Calculated band gap, ionisation energy and surface energy for films that contain arsenic

For each of 9 films that contain arsenic, the following table gives the band gap, ionisation energy and surface energy as calculated with PBEsol in VASP.

| crystal | crystal structure | film | band gap (eV) | ionisation energy (eV) | surface energy (J/m²) |
|---|---|---|---|---|---|
| Al2SbAs(11-20) | P3m1 | 6.3 Å | 0.5 | 5.1 | 0.62 |
| In5As4P(100) | I-4 | 19.1 Å | 0.6 | 4.4 | 0.79 |
| AlGaAsN(11-20) | P3m1 | 5.4 Å | 0.5 | 5.1 | 0.47 |
| In3SbAsP(010) | Imm2 | 10.9 Å | 0.5 | 4.7 | 0.52 |
| Zn2GeSnAs4(100) | I-4 | 5.7 Å | 0.2 | 5.0 | 0.70 |
| Ga2InAsP2(010) | Imm2 | 8.0 Å | 0.8 | 5.0 | 0.72 |
| GaTlAsP(11-20) | P3m1 | 4.1 Å | 1.6 | 5.4 | 0.34 |
| B3BiSbAs(11-20) | P3m1 | 7.3 Å | 0.1 | 4.6 | 1.09 |
| Al6SbAs5(10-10) | P31m | 12.2 Å | 1.3 | 5.3 | 0.71 |

Across the table, the surface energy ranges from 0.34 J/m² for GaTlAsP(11-20) to 1.09 J/m² for B3BiSbAs(11-20). Crystals with a higher surface energy tend to have a lower ionisation energy. An exception is Al6SbAs5(10-10): its surface energy (0.71 J/m²) is higher than that of In3SbAsP(010) (0.52 J/m²), yet its ionisation energy, 5.3 eV, is higher than that of In3SbAsP(010) (4.7 eV). Averaged over the 3 entries that contain gallium, the surface energy is 0.51 J/m², whereas the remaining crystals average 0.74 J/m².